### Ionisation energy, band gap and electron affinity of films that contain carbon: calculated values

The table lists the calculated ionisation energy, band gap and electron affinity of 9 films that contain carbon, obtained at the PBEsol level with Quantum ESPRESSO. Before these calculations, the crystal structures had been relaxed with PBE.

```
crystal          crystal structure              film  ionisation energy (eV)  band gap (eV)  electron affinity (eV)
Cs2PdC2(11-20)               P-3m1            11.5 Å                     2.3          1.162                     1.1
CaSc2CO2(100)               I4/mmm             3.9 Å                     2.4          0.575                     1.8
Li3LaSeC(11-20)               P3m1            10.1 Å                     3.0          0.990                     2.0
PbCO3(010)                    Pnma            10.5 Å                     6.8          3.370                     3.4
SiC(110)               zinc blende  15.5 Å, H-capped                     5.0          1.574                     3.5
Al2CS(11-20)                   R3m             6.9 Å                     4.9          1.074                     3.8
In2TeC(11-20)                  R3m             8.0 Å                     4.9          0.623                     4.3
CO2(100)                  P4_12_12             8.2 Å                     9.3          5.002                     4.3
In2CS(11-20)                   R3m             7.7 Å                     5.0          0.536                     4.4
```

The electron affinity ranged from 1.1 eV for Cs2PdC2(11-20) to 4.4 eV for In2CS(11-20). Where the electron affinity was larger, the ionisation energy was usually higher too. Not every pair followed this tendency. In2TeC(11-20) had the larger electron affinity (4.3 eV against 3.4 eV for PbCO3(010)), yet its ionisation energy was lower: 4.9 eV against 6.8 eV.